The following table holds 9 point defects in crystals that contain lithium together with their defect formation energy and maximum gap near the Fermi level, all calculated by me with PBE in ABINIT 10.8.3.

| crystal | crystal structure | defect | defect formation energy (eV) | max. gap near the Fermi level (eV) |
|---|---|---|---|---|
| Li2AlAgN2 | Pmn2_1 | Ag vacancy, cell of 23 atoms | −0.825 | 0.5 |
| Li2ICl | R-3m | I-on-Cl antisite, cell of 28 atoms | 1.074 | 3.5 |
| LiGaSeS | P3m1 | Li vacancy, cell of 35 atoms | 2.369 | 0.9 |
| Li2CO3 | C2/c | Li vacancy, cell of 35 atoms | 4.699 | 5.1 |
| LiF | rock salt | Li interstitial, cell of 55 atoms | 4.883 | 8.8 |
| LiTaO3 | R3c | Li vacancy, cell of 39 atoms | 4.941 | 3.5 |
| LiAlO2 | R-3m | Al-on-Li antisite, cell of 64 atoms | 6.462 | 4.7 |
| NaLiNb2O6 | R3 | Li-on-Nb antisite (site 2 of 2), cell of 40 atoms | 12.318 | 3.0 |
| Li2TaNbO6 | R3 | Li-on-Ta antisite, cell of 40 atoms | 13.290 | 3.4 |

Knowing the maximum gap near the Fermi level of a crystal in this table tells me little about its defect formation energy. Among these crystals, the maximum gap near the Fermi level of the Li interstitial in LiF is largest, at 8.8 eV, while that of the Ag vacancy in Li2AlAgN2 is smallest, at 0.5 eV.

For these neutral defects, the energies assume that atoms are exchanged with the pure elements.